## Calculated effective electron mass and minimum direct gap of crystals of three elements

In the table, calculated values of the effective electron mass and minimum direct gap are given for 12 crystals of three elements. The calculations were performed with SIESTA 5.4.2 at the PBEsol level. The mean atomic mass is not a result of the calculations but follows directly from the chemical formula.

```
crystal           structure  electron mass (mₑ)  mean atomic mass (u)  minimum direct gap (eV)
Mg4Ta2Se9             P-3c1                0.26                  78.0                      0.4
CaLiBr3    cubic perovskite                0.45                  57.3                      3.4
BaTi2O5                  C2                0.98                  39.1                      2.6
LiInO2                 Cmmm                0.27                  38.4                      1.3
Sc3InN4                R-3m                0.41                  38.2                      1.6
AlInO3                 C2/m                0.28                  38.0                      2.5
YAlN2                  P3m1                0.25                  36.0                      2.3
SiGe5N8                 I-4                0.25                  35.9                      2.1
HfSi3O8                Cmmm                0.75                  32.6                      3.1
Mg2Zn3O5               Imm2                0.24                  32.5                      1.7
YHF2                 P4/mmm                1.72                  32.0                      3.9
SnC2O6                   C2                0.69                  26.5                      3.2
```

The minimum direct gap and the effective electron mass are found to rise together in most cases. Not every pair fits. For CaLiBr3 the minimum direct gap is 3.4 eV and the effective electron mass is 0.45 mₑ. For BaTi2O5 they are 2.6 eV and 0.98 mₑ. The effective electron mass of CaLiBr3 is smaller, although its minimum direct gap is larger. The largest minimum direct gap in the table is found for YHF2 (3.9 eV), and the smallest for Mg4Ta2Se9 (0.4 eV).